In the following table, 9 crystals that contain magnesium are compared by their formation energy and maximum zone-centre phonon frequency without LO shift. These values come from calculations with PET-OMat-S in UPET.

```json
[
  {"crystal": "MgNiSe2", "structure": "Cm", "formation energy (eV/atom)": -0.60, "max. phonon at Γ, no LO shift (cm⁻¹)": 296},
  {"crystal": "LiNdMgHg", "structure": "F-43m", "formation energy (eV/atom)": -0.25, "max. phonon at Γ, no LO shift (cm⁻¹)": 245},
  {"crystal": "MgZr", "structure": "R-3m", "formation energy (eV/atom)": 0.07, "max. phonon at Γ, no LO shift (cm⁻¹)": 246},
  {"crystal": "MgCdHg3Se5", "structure": "Imm2", "formation energy (eV/atom)": -0.48, "max. phonon at Γ, no LO shift (cm⁻¹)": 273},
  {"crystal": "Mg7SeS6", "structure": "Imm2", "formation energy (eV/atom)": -1.39, "max. phonon at Γ, no LO shift (cm⁻¹)": 394},
  {"crystal": "SrMgTa2N4", "structure": "I-4m2", "formation energy (eV/atom)": -0.77, "max. phonon at Γ, no LO shift (cm⁻¹)": 678},
  {"crystal": "GdMg2Pt9", "structure": "R-3m", "formation energy (eV/atom)": -0.63, "max. phonon at Γ, no LO shift (cm⁻¹)": 247},
  {"crystal": "MgZnIN", "structure": "R3m", "formation energy (eV/atom)": -0.30, "max. phonon at Γ, no LO shift (cm⁻¹)": 322},
  {"crystal": "MgZn5Sb4", "structure": "P-42m", "formation energy (eV/atom)": 0.06, "max. phonon at Γ, no LO shift (cm⁻¹)": 217}
]
```

As a rough trend, the maximum zone-centre phonon frequency without LO shift is lower for crystals whose formation energy is higher. MgZnIN departs from this tendency: its formation energy is higher than that of GdMg2Pt9 (-0.30 eV/atom against -0.63 eV/atom), yet its maximum zone-centre phonon frequency without LO shift is higher (322 cm⁻¹ against 247 cm⁻¹). The highest maximum zone-centre phonon frequency without LO shift is found for SrMgTa2N4 and the lowest for MgZn5Sb4, with values of 678 cm⁻¹ and 217 cm⁻¹.